The table below lists the work function and mean nearest-neighbour distance of 13 films with (0001) faces, calculated with LDA in VASP.

| crystal | crystal structure | film | work function (eV) | mean nearest-neighbour distance (Å) |
|---|---|---|---|---|
| Al3Ni2(0001) | P-3m1 | 4.9 Å | 4.449 | 2.3864 |
| Ni(0001) | hcp | 16.1 Å | 5.514 | 2.4120 |
| NiCu(0001) | – | 8 Å, Cu at the surface | 5.325 | 2.4188 |
| TaSi(0001) | P6_3/mmc | 14.8 Å | 4.956 | 2.4434 |
| MoSi2(0001) | P6_222 | 13.1 Å | 4.460 | 2.4891 |
| In3Ni2(0001) | P-3m1 | 10.5 Å | 4.374 | 2.5915 |
| Ti(0001) | hcp | 6.8 Å | 4.734 | 2.7309 |
| Ti3Pb(0001) | P6_3/mmc | 7.0 Å | 4.441 | 2.8165 |
| LiHg3(0001) | P6_3/mmc | 9.4 Å | 4.351 | 2.9400 |
| Te(0001) | P3_121 | 8.0 Å | 5.138 | 2.9639 |
| Mg3Sn(0001) | – | 10 Å, Mg at the surface | 3.811 | 3.0577 |
| LaLu2Sc(0001) | – | 8 Å, Lu at the surface | 3.666 | 3.2272 |
| La3Sc(0001) | – | 8 Å, La at the surface | 3.403 | 3.3556 |

- Compare the work function and mean nearest-neighbour distance columns: a larger work function tends to go with a smaller mean nearest-neighbour distance.
- An exception is Te(0001): its work function is larger than that of Al3Ni2(0001) (5.138 eV against 4.449 eV), yet its mean nearest-neighbour distance is larger (2.9639 Å against 2.3864 Å).
- The work function ranges from 3.403 eV for La3Sc(0001) up to 5.514 eV for Ni(0001).
- Mean work function: 4.915 eV for the 4 crystals that contain nickel, 4.329 eV for all others.